Listed below are 10 crystals that contain molybdenum together with their densities of states near the Fermi level. These values were obtained from rev-vdW-DF2 calculations in VASP 6.6.1. Structural relaxation was carried out in advance with r2SCAN, not with the method used for the values reported here. The values of mean atomic mass were taken from the formulas and are not outputs of the calculations.

| crystal | DOS within 0.2 eV of the Fermi level (states/eV per atom) | mean atomic mass (u) |
|---|---|---|
| W5Mo2 (Fmmm) | 0.54 | 159 |
| ZrMo3N4 (P-3m1) | 0.39 | 54 |
| MoAs2 (C2/m) | 0.36 | 82 |
| WMo (Cmmm) | 0.54 | 140 |
| MoP2 (C2/m) | 0.25 | 53 |
| Nb2Mo3 (I4/mmm) | 0.55 | 95 |
| Ru9Mo (P-6m2) | 0.87 | 101 |
| Nb2MoCN2 (I4/mmm) | 0.54 | 54 |
| TaMo (Cmmm) | 0.73 | 138 |
| Pt9Mo (P-6m2) | 1.44 | 185 |

At 1.44 states/eV per atom, the density of states near the Fermi level of Pt9Mo is the highest in this set. That of MoP2, at 0.25 states/eV per atom, is the lowest. As a rule, though not without exceptions, the crystals with the higher density of states near the Fermi level are also those with the higher mean atomic mass. The tendency is not followed by Ru9Mo and W5Mo2. Here Ru9Mo has the higher density of states near the Fermi level, 0.87 states/eV per atom compared with 0.54 states/eV per atom, while its mean atomic mass of 101 u is lower than the value of 159 u for W5Mo2. The comparison of Nb2Mo3 with WMo also runs counter to the tendency, since Nb2Mo3 has a higher density of states near the Fermi level than WMo, 0.55 states/eV per atom against 0.54 states/eV per atom, but its mean atomic mass of 95 u is lower than the 140 u found for WMo. The density of states near the Fermi level is nearly the same for W5Mo2 and Nb2Mo3 (0.54 states/eV per atom and 0.55 states/eV per atom), but their mean atomic masses differ clearly, at 159 u and 95 u.